# Copper-doped crystals compared by distance to the site's neighbours and change in volume per atom

Below are distance to the site's neighbours and change in volume per atom of 9 copper-doped crystals. None of the values is measured. They were computed in MACE with MACE-MPA-0.

```
crystal	crystal structure	defect	mean distance to neighbours (Å)	change in volume (%)
CaF2	fluorite	Cu-doped, cell of 24 atoms	2.3431	-1.299
HfO2	P2_1/c	Cu-doped, cell of 24 atoms	2.1746	-1.001
HfPdSi	Pnma	Cu-doped, cell of 24 atoms	2.8120	-0.672
ZnTe	zinc blende	Cu-doped, cell of 32 atoms	2.6239	-0.087
Ta2NiO6	P4_2/mnm	Cu-doped, cell of 36 atoms	2.1340	0.280
Ni2B	I4/mcm	Cu-doped, cell of 24 atoms	2.4909	0.444
MnFe2Ni9	Cmmm	Cu-doped, cell of 24 atoms	2.5346	0.555
KNa2BN2	I4/mmm	Cu-doped, cell of 30 atoms	2.2124	0.714
Fe	fcc	Cu-doped, cell of 27 atoms	2.5248	11.907
```

Knowing the distance to the site's neighbours of a crystal here says little about its change in volume per atom.